Crystals of space group P2_1: density, transverse speed of sound and longitudinal speed of sound

The table lists the density, transverse speed of sound and longitudinal speed of sound of 8 crystals of space group P2_1, calculated with PET-MAD-S 1.6 in UPET. The mean atomic mass is not a calculated result but follows from the formula.

| crystal | density (g/cm³) | mean atomic mass (u) | transverse speed of sound (km/s) | longitudinal speed of sound (km/s) |
|---|---|---|---|---|
| Zr2HfTiSi4 | 6.432 | 65.14 | 3.8 | 6.3 |
| W2Mo2BP | 11.862 | 100.23 | 3.3 | 6.1 |
| Pt2PN3 | 11.673 | 77.19 | 3.5 | 6.0 |
| WMoO6 | 5.691 | 46.97 | 2.7 | 4.7 |
| Pd2Sb2TeSe | 7.977 | 110.49 | 1.9 | 3.8 |
| Pt2BiN3 | 11.370 | 106.86 | 1.8 | 3.5 |
| Pd2Bi2TeSe | 9.554 | 139.56 | 1.7 | 3.4 |
| In4TeS3 | 5.231 | 85.38 | 1.8 | 3.1 |

As a rule, though with exceptions, the crystals with a higher transverse speed of sound also have a higher longitudinal speed of sound. The tendency does not hold for Pt2PN3 and W2Mo2BP. Although Pt2PN3 has the higher transverse speed of sound, 3.5 km/s compared with 3.3 km/s, its longitudinal speed of sound of 6.0 km/s is lower than the 6.1 km/s of W2Mo2BP. Averaged over the 3 crystals that contain tellurium, the transverse speed of sound is 1.8 km/s, against 3.0 km/s for the rest.